### Crystals that contain silicon: calculated volume per atom and density

In the table, calculated values of the volume per atom and density are given for 13 crystals that contain silicon. The calculations were performed with VASP at the PBE level. The column for the mean atomic mass is given by the formula and does not depend on the calculations.

```
crystal      structure  volume per atom (Å³)  density (g/cm³)  mean atomic mass (u)
Ti2SiSe2        P4/mbm                 17.20              5.4                    56
Al3Si2I           R-3m                 22.41              3.3                    44
Nd3Si2I           R-3m                 30.05              5.7                   103
Si2Sn5            P4mm                 32.11              4.8                    93
Si2Br     antifluorite                 24.13              3.1                    45
WSi2              Pnnm                 19.50              6.8                    80
BaGaSiCl          Pmmm                 39.98              2.8                    68
Ru4Si3          P6/mmm                 16.75              6.9                    70
Si3P4           P6_3/m                 21.75              2.3                    30
Si2Ge         P6_3/mmc                 16.37              4.4                    43
SiC              Pm-3n                 12.83              2.6                    20
NbSi          P6_3/mmc                 21.00              4.8                    60
MgSiN           P4/nmm                 14.75              2.5                    22
```

Of all entries, Ru4Si3 has the highest density and Si3P4 the lowest, with 6.9 g/cm³ and 2.3 g/cm³ respectively. Crystals with a higher mean atomic mass tend to have a higher density as well. A departure from this tendency is seen for BaGaSiCl and Si2Ge. Although the mean atomic mass of BaGaSiCl (68 u) is higher than that of Si2Ge (43 u), its density is lower, at 2.8 g/cm³ against 4.4 g/cm³. Although heavier atoms are found in BaGaSiCl than in Si2Ge, BaGaSiCl is the less dense of the two. This is explained by the space the atoms occupy: the volume per atom is 39.98 Å³ for BaGaSiCl against 16.37 Å³ for Si2Ge. As density is the mean atomic mass divided by the volume per atom, the larger volume outweighs the heavier atoms.